The table below lists the volume per atom and effective electron mass of 12 crystals of three elements, calculated with PBE+D3(BJ) in CP2K.

| crystal | volume per atom (Å³) | electron mass (mₑ) |
|---|---|---|
| KAuF4 (I4/mcm) | 17.86 | 3.117 |
| GaCuCl4 (P2/m) | 21.00 | 0.667 |
| LiIO4 (I4_1/a) | 12.56 | 0.504 |
| K2ClF (P4/mmm) | 26.28 | 0.500 |
| Rb2ClF (P4/mmm) | 31.15 | 0.465 |
| NaInCl4 (R-3m) | 24.00 | 0.451 |
| Sn3SeS5 (R3) | 23.06 | 0.333 |
| LiAlS2 (R3m) | 19.06 | 0.276 |
| Al3InN4 (Cm) | 11.69 | 0.244 |
| Ga2SeS (R3m) | 22.97 | 0.151 |
| Zn4Te3S (P-43m) | 26.14 | 0.103 |
| GaAlAs2 (R3m) | 22.88 | 0.061 |

The effective electron mass ranges from 0.061 mₑ for GaAlAs2 to 3.117 mₑ for KAuF4. I don't see a clear connection between the effective electron mass and the volume per atom in these results. The effective electron mass is almost the same for LiIO4 and K2ClF, 0.504 mₑ and 0.500 mₑ, while the volume per atom differs clearly, 12.56 Å³ against 26.28 Å³.